The table below lists the lattice parameter a and estimated Vickers hardness of 8 crystals of space group I-42d, calculated with PBEsol in Quantum ESPRESSO. The mean atomic mass given in the table is not a calculated quantity. It follows directly from the chemical formula.

| crystal | mean atomic mass (u) | a (Å) | estimated Vickers hardness (GPa) |
|---|---|---|---|
| In2AsP | 84 | 5.980 | 4.39 |
| GaInAs2 | 84 | 5.885 | 5.01 |
| GaAlAs2 | 62 | 5.671 | 6.21 |
| Al2AsP | 40 | 5.573 | 6.45 |
| GaBAs2 | 58 | 5.262 | 10.77 |
| GaInN2 | 53 | 4.757 | 11.32 |
| GaAlN2 | 31 | 4.436 | 16.85 |
| B2PN | 17 | 4.105 | 33.95 |

B2PN shows the highest estimated Vickers hardness in the set, 33.95 GPa, while the lowest estimated Vickers hardness, 4.39 GPa, is found for In2AsP. The order of the crystals by estimated Vickers hardness is precisely the reverse of their order by lattice parameter a. The 3 crystals that contain nitrogen have a mean estimated Vickers hardness of 20.71 GPa, compared with 6.57 GPa for the remaining ones.